Crystals of three elements and their calculated density of states near the Fermi level and volume per atom

Calculated values of density of states near the Fermi level and volume per atom are given below for 8 crystals of three elements. All were obtained with MS2 using GPAW 26.7.0.

```
crystal   structure  DOS within 0.2 eV of the Fermi level (states/eV per atom)  volume per atom (Å³)
ScNi2Sn     Heusler                                                       0.61                 14.78
NbSF2        P4/mmm                                                       0.47                 19.41
Nb2CS      P6_3/mmc                                                       0.40                 13.63
ZnCu2Ge     Heusler                                                       0.32                 13.14
CoNi2Ge6     I4/mmm                                                       0.30                 14.81
Al2RhRu     Heusler                                                       0.25                 13.24
CoNi2Si6     I4/mmm                                                       0.14                 12.85
Si3Ge2C        Imm2                                                       0.05                 16.98
```

The values in the table give no indication of a clear link between the volume per atom and the density of states near the Fermi level. The volume per atom of ScNi2Sn (14.78 Å³) is nearly the same as that of CoNi2Ge6 (14.81 Å³), but the density of states near the Fermi level differs clearly: 0.61 states/eV per atom against 0.30 states/eV per atom. The largest volume per atom in the table is found for NbSF2 (19.41 Å³), the smallest for CoNi2Si6 (12.85 Å³).